Minimum direct gap and effective hole mass in a set of crystals of space group P-3m1

This table gathers calculated minimum direct gap and effective hole mass for 7 crystals of space group P-3m1. The calculations were done in VASP 6.6.1 with SCAN. Before these calculations, the structures were relaxed with a different method, PBEsol.

| crystal | minimum direct gap (eV) | hole mass (mₑ) |
|---|---|---|
| AlGa2InO6 | 2.79 | 1.9 |
| Hf2TiO6 | 2.36 | 0.7 |
| YGa2InO6 | 2.72 | 2.0 |
| Mg2SiO4 | 5.47 | 3.3 |
| Mg2SnO4 | 2.55 | 1.2 |
| LuGa2InO6 | 2.73 | 2.1 |
| Y2Ge2Te5 | 0.93 | 0.4 |

The effective hole mass spans from 0.4 mₑ for Y2Ge2Te5 to 3.3 mₑ for Mg2SiO4. On the whole, the effective hole mass goes up with the minimum direct gap: where the minimum direct gap is larger, the effective hole mass tends to be larger too. Not every pair fits. AlGa2InO6 has a minimum direct gap of 2.79 eV and YGa2InO6 one of 2.72 eV, so the minimum direct gap of AlGa2InO6 is larger, but the effective hole mass of AlGa2InO6 is smaller: 1.9 mₑ, compared with 2.0 mₑ for YGa2InO6.